**Table of band gap, density and mean nearest-neighbour distance for crystals of space group Cm**

Calculations with LDA in CP2K give the band gap, density and mean nearest-neighbour distance of the 13 crystals of space group Cm listed below. No calculation enters the mean atomic mass, which is fixed by the formula of each crystal.

| crystal | band gap (eV) | mean atomic mass (u) | density (g/cm³) | mean nearest-neighbour distance (Å) |
|---|---|---|---|---|
| MnZnS2 | 0.992 | 46 | 4.053 | 2.28 |
| Ga5BP6 | 1.046 | 45 | 4.176 | 2.18 |
| Si3Ge5 | 0.225 | 56 | 4.449 | 2.37 |
| Si3GeSn2 | 0.000 | 66 | 4.594 | 2.42 |
| Al4InSb5 | 0.851 | 83 | 4.698 | 2.65 |
| Ga2AsP | 1.036 | 61 | 4.870 | 2.36 |
| AlGa2In2As3P2 | 0.549 | 68 | 4.887 | 2.42 |
| Si3Ge4Sn3 | 0.000 | 73 | 5.070 | 2.44 |
| AlSb | 0.000 | 74 | 5.462 | 2.80 |
| Si3Ge6Sn2Pb | 0.000 | 80 | 5.575 | 2.45 |
| MnCdPI | 0.000 | 81 | 5.740 | 2.48 |
| GaIn5Sb3As3 | 0.000 | 103 | 5.761 | 2.64 |
| In2Ag2Sn | 0.000 | 113 | 8.930 | 2.90 |

There is a tendency for the density to be higher in crystals whose mean atomic mass is higher. Compare Al4InSb5 with Si3Ge4Sn3: a higher mean atomic mass for Al4InSb5 (83 u against 73 u) comes with a lower density (4.698 g/cm³ against 5.070 g/cm³). For Al4InSb5 the mean atomic mass is larger than for Si3Ge4Sn3, but the volume per atom is larger still, 29.4 Å³ against 23.9 Å³. Density being mean atomic mass over volume per atom, Al4InSb5 ends up the less dense crystal. Of all entries, In2Ag2Sn shows the highest density and MnZnS2 the lowest density. With LDA, calculated band gaps tend to fall below the measured values.